I ran PET-MAD-S 1.6+D3(BJ) calculations in UPET for 16 crystals of four elements, and the table gives their shear modulus, mean nearest-neighbour distance and density. The mean atomic mass in the table is not a result of the calculations. It follows from the formula of each crystal.

| crystal | structure | shear modulus (GPa) | mean atomic mass (u) | mean nearest-neighbour distance (Å) | density (g/cm³) |
|---|---|---|---|---|---|
| GaInHgTe4 | Aem2 | 16.5 | 127.9 | 2.6941 | 6.40 |
| Sb2SeSI2 | Pmc2_1 | 10.2 | 101.4 | 2.7420 | 5.43 |
| ZrPtSn2Se8 | P2/m | 17.2 | 96.3 | 2.6062 | 6.36 |
| ZnCdAsI | P3m1 | 16.2 | 94.9 | 2.5783 | 5.46 |
| ZrHfBr7Cl | P1 | 7.6 | 86.4 | 2.5241 | 4.54 |
| W2MoSe2S4 | Cm | 36.1 | 83.3 | 2.4287 | 7.39 |
| ZrHfSe2S2 | P3m1 | 22.0 | 82.0 | 2.5945 | 5.71 |
| ZnCd3TeS3 | R3m | 18.1 | 78.3 | 2.4555 | 5.09 |
| TiSnSe3S | P3m1 | 23.4 | 72.6 | 2.5874 | 5.17 |
| Al2Ga2SbAs3 | Amm2 | 36.6 | 67.5 | 2.4720 | 4.66 |
| Ba2TiPbO6 | Fm-3m | 92.7 | 62.6 | 2.1761 | 7.37 |
| Li2AgPSe4 | I-42m | 13.3 | 58.6 | 2.3367 | 4.32 |
| ScAg2AsS4 | P2/m | 22.4 | 58.0 | 2.6254 | 5.08 |
| LiZrAlPd | F-43m | 61.6 | 57.9 | 2.7284 | 6.15 |
| Mg2Zn2TeS3 | Pmm2 | 24.0 | 50.4 | 2.4125 | 3.65 |
| Si3GeSn2N8 | Pm | 74.6 | 36.2 | 1.7971 | 4.86 |

Crystals with a higher mean atomic mass mostly have a lower shear modulus. Against this trend, W2MoSe2S4 has a shear modulus of 36.1 GPa, which is higher than the 13.3 GPa of Li2AgPSe4, although its mean atomic mass of 83.3 u is higher than the 58.6 u of Li2AgPSe4. I found a further exception in GaInHgTe4 and ZrHfBr7Cl. The mean atomic mass of GaInHgTe4 is higher (127.9 u versus 86.4 u for ZrHfBr7Cl), but its shear modulus is higher than that of ZrHfBr7Cl (16.5 GPa versus 7.6 GPa). For Li2AgPSe4 the shear modulus is 13.3 GPa and for LiZrAlPd it is 61.6 GPa, a clear difference, even though their mean atomic mass values, 58.6 u and 57.9 u, are nearly the same.